# Minimum direct gaps of crystals that contain aluminium

This table gives calculated values of the minimum direct gaps for 13 crystals that contain aluminium, obtained with PBE+D3 in ABINIT 10.8.3. The crystal structures were relaxed beforehand with PBEsol. The mean atomic masses are determined by the formulas, not by the calculations.

```json
[
  {"crystal": "InAlSb2", "structure": "Pmc2_1", "minimum direct gap (eV)": 0.56, "mean atomic mass (u)": 96.33},
  {"crystal": "AlInP2", "structure": "Pmc2_1", "minimum direct gap (eV)": 1.68, "mean atomic mass (u)": 50.94},
  {"crystal": "AlGaO3", "structure": "R3m", "minimum direct gap (eV)": 2.74, "mean atomic mass (u)": 28.94},
  {"crystal": "K2Al2Sb2O7", "structure": "P-3m1", "minimum direct gap (eV)": 3.62, "mean atomic mass (u)": 37.51},
  {"crystal": "Al3AsP2", "structure": "Imm2", "minimum direct gap (eV)": 1.57, "mean atomic mass (u)": 36.30},
  {"crystal": "Al5SbAs4", "structure": "R3m", "minimum direct gap (eV)": 0.76, "mean atomic mass (u)": 55.64},
  {"crystal": "Al5As4P", "structure": "R3m", "minimum direct gap (eV)": 2.03, "mean atomic mass (u)": 46.56},
  {"crystal": "AlGaInSb3", "structure": "Imm2", "minimum direct gap (eV)": 0.24, "mean atomic mass (u)": 96.13},
  {"crystal": "InAlN2", "structure": "Pmc2_1", "minimum direct gap (eV)": 1.43, "mean atomic mass (u)": 42.45},
  {"crystal": "LaAlO3", "structure": "cubic perovskite", "minimum direct gap (eV)": 3.64, "mean atomic mass (u)": 42.78},
  {"crystal": "AlP", "structure": "wurtzite", "minimum direct gap (eV)": 2.41, "mean atomic mass (u)": 28.98},
  {"crystal": "GaAlP2", "structure": "Pmc2_1", "minimum direct gap (eV)": 1.62, "mean atomic mass (u)": 39.66},
  {"crystal": "AlIn2N3", "structure": "P-3m1", "minimum direct gap (eV)": 0.94, "mean atomic mass (u)": 49.77}
]
```

The minimum direct gap is largest for LaAlO3 (3.64 eV) and smallest for AlGaInSb3 (0.24 eV). As a rule, a larger minimum direct gap goes with a lower mean atomic mass, though not in every case. Compare LaAlO3 (minimum direct gap 3.64 eV, mean atomic mass 42.78 u) with Al3AsP2 (minimum direct gap 1.57 eV, mean atomic mass 36.30 u). The minimum direct gap is larger for LaAlO3, but the mean atomic mass is higher, contrary to the tendency. Averaged over the 3 crystals that contain oxygen, the minimum direct gap is 3.33 eV, compared with 1.32 eV for the rest.